### Table of effective hole mass and volume per atom for crystals of four elements

Below are the effective hole mass and volume per atom of 8 crystals of four elements. These were computed, not measured. We used PBE as run in VASP.

```
crystal	hole mass (mₑ)	volume per atom (Å³)
Sc4GaIn2N7 (Imm2)	0.5	11.76
Cs5SrCaP3 (I-4m2)	0.7	39.22
La2TiPbO6 (R-3)	0.9	15.39
Cs2Li2Br3Cl (P4mm)	0.9	33.51
BaSrCl2F2 (Imma)	1.5	22.29
Li7AgAuN3 (R3m)	1.5	11.79
LaLu2BiO6 (P-3m1)	1.7	16.11
SrCaPt3O8 (R3m)	2.7	14.17
```

The volume per atom ranged from 11.76 Å³ for Sc4GaIn2N7 to 39.22 Å³ for Cs5SrCaP3. In these crystals, the effective hole mass did not follow the volume per atom in any clear way. A similar volume per atom did not mean a similar effective hole mass. Sc4GaIn2N7 and Li7AgAuN3 had volume per atom values of 11.76 Å³ and 11.79 Å³, but effective hole mass values of 0.5 mₑ and 1.5 mₑ.